The table below lists the effective hole mass, minimum direct gap and effective electron mass of 8 crystals that contain phosphorus. All values were calculated with GLLB-SC in GPAW 26.7.0. Lattice and atomic positions were taken from an earlier relaxation carried out with r2SCAN.

\begin{tabular}{lrrrr}
\hline
crystal & structure & hole mass (mₑ) & minimum direct gap (eV) & electron mass (mₑ) \\
\hline
AlIn3AsP3 & P3m1 & 0.2 & 1.344 & 0.101 \\
Ga2AsP & P3m1 & 0.2 & 1.745 & 0.106 \\
B2SbP & R3m & 0.3 & 1.754 & 0.317 \\
Ga2BP3 & Imm2 & 0.3 & 1.782 & 0.348 \\
CdP2 & I4\_122 & 0.5 & 2.015 & 0.306 \\
AlGaIn2P4 & P-4m2 & 0.3 & 2.318 & 0.156 \\
AlGa3P4 & P3m1 & 0.3 & 2.490 & 0.307 \\
AlP & wurtzite & 0.5 & 3.926 & 0.333 \\
\hline
\end{tabular}

As a rule, where the effective hole mass is larger, the minimum direct gap is larger too. CdP2 and AlGa3P4 go against this tendency: CdP2 has the larger effective hole mass (0.5 mₑ against 0.3 mₑ), yet its minimum direct gap is smaller, 2.015 eV against 2.490 eV. The largest minimum direct gap in this set belongs to AlP (3.926 eV) and the smallest to AlIn3AsP3 (1.344 eV). If only the 4 crystals that contain aluminium are taken, the mean minimum direct gap is 2.520 eV. For the crystals that remain it is 1.824 eV.